**Crystals that contain lanthanum: shear modulus, Poisson's ratio, maximum zone-centre phonon frequency without LO shift and bulk modulus**

The table lists shear modulus, Poisson's ratio, maximum zone-centre phonon frequency without LO shift and bulk modulus for 9 crystals that contain lanthanum, calculated at the PBEsol level with the unnamed plane-wave code.

```
crystal    structure  shear modulus (GPa)  Poisson's ratio  max. phonon at Γ, no LO shift (cm⁻¹)  bulk modulus (GPa)
La2TiRuO6     P4/mmm                46.77           0.3945                                780.10               206.1
LaTaO4          P2/c                62.73           0.3135                                777.91               147.3
LaPd2Si3      P6/mmm                37.90           0.3698                                356.88               132.8
LaFe2As2      I4/mmm                63.27           0.2675                                329.13               115.0
La2Ag17         R-3m                28.12           0.3713                                221.67                99.9
LaGaAu      P6_3/mmc                37.21           0.2989                                180.03                80.1
LaAuPb        P6_3mc                35.91           0.2847                                136.42                71.4
La2BiTe     I4_1/amd                28.88           0.2846                                141.93                57.4
La5Pb3Br    P6_3/mcm                31.13           0.2603                                168.49                54.6
```

A higher Poisson's ratio tends to go with a higher bulk modulus. An exception is La2Ag17: its Poisson's ratio is higher than that of LaTaO4 (0.3713 against 0.3135), yet its bulk modulus is lower (99.9 GPa against 147.3 GPa). The Poisson's ratio is highest for La2TiRuO6, at 0.3945, and lowest for La5Pb3Br, at 0.2603.